# Table of computed volume per atom and density for crystals of two elements

The following table presents the volume per atom and density of 15 crystals of two elements, as calculated with PBE using the unnamed code.

\begin{tabular}{lrr}
\hline
crystal & volume per atom (Å³) & density (g/cm³) \\
\hline
Pt2H3 (Pm-3m) & 13.0 & 10.07 \\
LiHg (CsCl type) & 18.9 & 9.14 \\
Cd2Fe (cubic Laves) & 19.6 & 7.91 \\
Zr4W (Pm-3m) & 25.0 & 7.30 \\
CdTe3 (Cu3Au type) & 28.3 & 7.26 \\
PdCl (CsCl type) & 17.1 & 6.88 \\
In2B3 (R-3m) & 13.1 & 6.64 \\
Ge4N (P4mm) & 17.9 & 5.65 \\
Be3Cd (Cu3Au type) & 11.6 & 5.01 \\
InF (wurtzite) & 25.6 & 4.34 \\
LaF5 (P4/mmm) & 18.9 & 3.43 \\
TiAl3 (P1) & 16.2 & 3.30 \\
Al2H (Cmcm) & 13.6 & 2.24 \\
NaP3 (P-31m) & 22.5 & 2.14 \\
BaNa3 (P6/mmm) & 46.3 & 1.85 \\
\hline
\end{tabular}

The largest volume per atom in the table belongs to BaNa3, with 46.3 Å³. The smallest volume per atom is that of Be3Cd, with 11.6 Å³. The values given here reveal no systematic dependence of the density on the volume per atom. For any crystal, density follows from two quantities: the mean atomic mass and the volume per atom. Dividing the former, in u, by the latter, in Å³, and multiplying by 1.6605 gives the density in g/cm³.